## Table of gap between filled and empty levels and maximum atomic spin moment for point defects in crystals that contain tin

Below are 8 point defects in crystals that contain tin. For each, the gap between filled and empty levels and maximum atomic spin moment were calculated. The calculations used r2SCAN in VASP.

```
crystal     crystal structure                                      defect  gap between filled and empty levels (eV)  max. spin moment of an atom (μB)
Sn2O3                       –           Bi-doped, sheet, cell of 30 atoms                                      0.19                             0.189
TiSnO3                   P4mm                  Bi-doped, cell of 30 atoms                                      0.00                             0.219
Cu2ZnSnS4                 I-4                  Co-doped, cell of 32 atoms                                      0.51                             2.311
Si5SnC6                  P3m1           Si interstitial, cell of 49 atoms                                      0.03                             0.475
Cd2SnO4                  Pbam                  Al-doped, cell of 28 atoms                                      0.00                             0.168
MnSnO3                    R-3         Sn-on-Mn antisite, cell of 40 atoms                                      1.22                             4.528
MgCdSiSnO6                 R3                Mg vacancy, cell of 69 atoms                                      0.00                             0.122
Ni20Sn3B6               Fm-3m  Ni vacancy (3-fold site), cell of 28 atoms                                      0.00                             0.000
```

Where the maximum atomic spin moment is larger, the gap between filled and empty levels is mostly larger too. Check Bi-doped TiSnO3 and Bi-doped Sn2O3 for yourself. Bi-doped TiSnO3 has the larger maximum atomic spin moment (0.219 μB, against 0.189 μB for Bi-doped Sn2O3), yet its gap between filled and empty levels (0.00 eV) is smaller than that of Bi-doped Sn2O3 (0.19 eV). The Sn-on-Mn antisite in MnSnO3 has the largest maximum atomic spin moment in the table, at 4.528 μB. The Ni vacancy in Ni20Sn3B6 has the smallest, at 0.000 μB.